The 17 films with (100) faces considered here were each calculated with PBE, using VASP, and their minimum direct gap and electron affinity are collected in the table.

```
crystal         crystal structure                    film  minimum direct gap (eV)  electron affinity (eV)
SiSnSeO3(100)                   –  9 Å, Se at the surface                    0.476                   4.679
SiSn(100)                    Pmm2         6.4 Å, H-capped                    1.330                   3.386
CdSb2(100)                 Pna2_1                  11.3 Å                    0.795                   3.603
In2SeS(100)                Pmn2_1                   8.2 Å                    1.308                   4.367
Li3PSe4(100)                I-42m                  14.9 Å                    1.430                   4.008
Ga2SeS2(100)                 Imm2                   5.6 Å                    1.753                   4.205
TeSe(100)                      C2                  22.0 Å                    0.769                   4.616
AlIn2AsP2(100)               Imm2                   4.2 Å                    1.993                   3.584
ZnCd2Se3(100)               I-4m2                   4.3 Å                    1.930                   3.767
Pb3TeSe2(100)                Immm                   8.9 Å                    0.824                   3.778
GaAlAs2(100)                P-4m2                  18.3 Å                    1.108                   4.143
Pd2TeSe3(100)                P2_1                   6.1 Å                    0.994                   4.310
Zn2CdO3(100)                   C2                   5.1 Å                    1.023                   4.394
CsRbGa2S4(100)                 C2                   7.1 Å                    2.889                   1.794
Mg2ZnO3(100)                 C2/m                  12.8 Å                    2.514                   2.742
KLaTi2O6(100)               I-42m                  11.1 Å                    2.382                   3.562
Si3Ge2Sn(100)                Imm2         8.1 Å, H-capped                    0.891                   3.613
```

- In the majority of cases, the crystals of larger electron affinity are those of smaller minimum direct gap.
- An exception is In2SeS(100). Its electron affinity (4.367 eV) is larger than that of CdSb2(100) (3.603 eV), yet its minimum direct gap, 1.308 eV, is larger than the 0.795 eV of CdSb2(100).
- A further exception concerns Ga2SeS2(100) and Si3Ge2Sn(100): Ga2SeS2(100) has the larger electron affinity (4.205 eV against 3.613 eV), yet its minimum direct gap is larger than that of Si3Ge2Sn(100) (1.753 eV against 0.891 eV).
- Although AlIn2AsP2(100) and Si3Ge2Sn(100) are close in electron affinity, at 3.584 eV and 3.613 eV, their minimum direct gap differs markedly, being 1.993 eV and 0.891 eV respectively.